The table below gives the Young's modulus, Poisson's ratio and mean nearest-neighbour distance of 10 crystals of three elements, calculated with SevenNet-l3i5 in SevenNet.

<table>
<tr><th>crystal</th><th>Young's modulus (GPa)</th><th>Poisson's ratio</th><th>mean nearest-neighbour distance (Å)</th></tr>
<tr><td>Cr8B3C (P422)</td><td>327</td><td>0.31</td><td>2.1496</td></tr>
<tr><td>HfNiO3 (R-3)</td><td>162</td><td>0.34</td><td>2.0359</td></tr>
<tr><td>ZrCrN2 (P4/mmm)</td><td>231</td><td>0.33</td><td>2.2009</td></tr>
<tr><td>La9Pd2Pt4 (P1)</td><td>17</td><td>0.44</td><td>2.9891</td></tr>
<tr><td>Co2Ni3Si10 (Immm)</td><td>89</td><td>0.41</td><td>2.3196</td></tr>
<tr><td>AsNO (I2_12_12_1)</td><td>63</td><td>0.24</td><td>1.7670</td></tr>
<tr><td>Ga3In2N5 (C2)</td><td>181</td><td>0.30</td><td>2.0167</td></tr>
<tr><td>Ir3Sn2S2 (R-3m)</td><td>95</td><td>0.35</td><td>2.4805</td></tr>
<tr><td>TaNb5Fe7 (R3m)</td><td>174</td><td>0.35</td><td>2.5760</td></tr>
<tr><td>CoRu2Sn (P4_2/mmc)</td><td>94</td><td>0.43</td><td>2.6350</td></tr>
</table>

Of the crystals listed, La9Pd2Pt4 has the highest Poisson's ratio (0.44) and AsNO the lowest Poisson's ratio (0.24). The Poisson's ratios and mean nearest-neighbour distances broadly rise together: crystals with a higher Poisson's ratio mostly show a larger mean nearest-neighbour distance. Compare Co2Ni3Si10 with TaNb5Fe7: the Poisson's ratio is 0.41 for Co2Ni3Si10 and 0.35 for TaNb5Fe7, so higher for Co2Ni3Si10, whereas the mean nearest-neighbour distance of Co2Ni3Si10, 2.3196 Å, is smaller than that of TaNb5Fe7, 2.5760 Å. Averaged over the 3 crystals that contain nitrogen, the Poisson's ratio is 0.29. For the others the mean is 0.38.